Listed below are 10 films with (11-20) faces with their surface energy and mean nearest-neighbour distance, each worked out in UPET with PET-OMAD-S.

| crystal | crystal structure | film | surface energy (J/m²) | mean nearest-neighbour distance (Å) |
|---|---|---|---|---|
| InSb(11-20) | wurtzite | 7.0 Å | 0.4 | 2.805 |
| GaIn2Sb3(11-20) | P3m1 | 4.5 Å | 0.4 | 2.701 |
| SrIn2As2(11-20) | P6_3/mmc | 4.3 Å | 0.6 | 2.674 |
| InP(11-20) | wurtzite | 6.3 Å | 0.7 | 2.521 |
| Cd2HgTeS2(11-20) | P3m1 | 4.3 Å | 0.2 | 2.506 |
| Ga2In3AsP4(11-20) | R3m | 8.2 Å | 0.6 | 2.428 |
| HfNiSi4(11-20) | R-3m | 5.5 Å | 1.6 | 2.346 |
| ZrHf3CN3(11-20) | R3m | 6.5 Å | 3.0 | 2.118 |
| TaNbN(11-20) | P3m1 | 4.6 Å | 2.8 | 2.053 |
| AlBN2(11-20) | P3m1 | 10.0 Å | 0.9 | 1.598 |

A higher surface energy mostly goes with a smaller mean nearest-neighbour distance in this table, although the trend is not strict. Not every crystal fits, though. SrIn2As2(11-20) has a higher surface energy than Cd2HgTeS2(11-20) (0.6 J/m² against 0.2 J/m²), yet a larger mean nearest-neighbour distance (2.674 Å against 2.506 Å). No crystal here goes above the mean nearest-neighbour distance of InSb(11-20), which is 2.805 Å, or below that of AlBN2(11-20), which is 1.598 Å.